Each of the 7 crystals that contain sodium in the table was calculated with PBEsol using VASP, and the columns give their volume per atom and band gap.

```
crystal    structure  volume per atom (Å³)  band gap (eV)
NaSn2           Fmmm                 26.90           0.00
Na5NiC2S      P4/mmm                 21.43           0.00
NaSn2As2        R-3m                 25.46           0.00
Na6BiP          R-3m                 24.18           0.00
Na3Cu5O4          Cm                 13.73           0.85
Na2ScAgF6      Fm-3m                 16.16           1.83
NaScHf2O6      I-42m                 12.16           3.19
```

The volume per atom ranges from 12.16 Å³ for NaScHf2O6 to 26.90 Å³ for NaSn2. There is a general tendency in the table for the volume per atom to be smaller when the band gap is larger. Na2ScAgF6 and Na3Cu5O4 show that the rule can fail. The band gap is larger for Na2ScAgF6 (1.83 eV) than for Na3Cu5O4 (0.85 eV), whereas the volume per atom is larger for Na2ScAgF6 (16.16 Å³) than for Na3Cu5O4 (13.73 Å³).